# Crystals of space group P2_1: calculated shear modulus, volume per atom, minimum optical phonon frequency and maximum zone-centre phonon frequency without LO shift

The shear modulus, volume per atom, minimum optical phonon frequency and maximum zone-centre phonon frequency without LO shift in this table belong to 11 crystals of space group P2_1 and result from calculations with MACE-MPA-0 in MACE.

```
crystal     shear modulus (GPa)  volume per atom (Å³)  min. optical phonon at Γ (cm⁻¹)  max. phonon at Γ, no LO shift (cm⁻¹)
Ru2SiPb                   53.60                  16.6                            79.10                                375.45
FePdAs2Se2                58.85                  17.5                            90.18                                231.39
Mn2AlSb                   50.00                  15.2                            92.40                                297.55
CrMoSiGe                  92.02                  14.4                           106.06                                372.66
CrFeSiGe                  83.53                  12.5                           106.10                                356.86
Ru2SiSn                   79.74                  15.5                           106.21                                354.72
CoReSi2                  120.08                  12.4                           116.24                                419.64
Ru2SiGe                   98.66                  13.9                           122.11                                409.18
Ru2SiC                    65.37                  12.3                           125.42                                515.24
CoRuSi2                  119.59                  12.1                           135.03                                430.63
Fe2SiGe                  103.47                  11.7                           137.40                                346.68
```

The shear modulus ranges from 50.00 GPa for Mn2AlSb up to 120.08 GPa for CoReSi2. In general, a higher shear modulus goes with a higher minimum optical phonon frequency in this table. The tendency breaks for CrMoSiGe and Ru2SiC. With 92.02 GPa against 65.37 GPa, the shear modulus of CrMoSiGe is higher, yet its minimum optical phonon frequency (106.06 cm⁻¹) is lower than that of Ru2SiC (125.42 cm⁻¹). Down one group, the shear modulus falls steadily: Ru2SiGe 98.66 GPa, Ru2SiSn 79.74 GPa, Ru2SiPb 53.60 GPa.

These calculations do not tell us whether all of these crystals can be made. Some of them exist only on paper.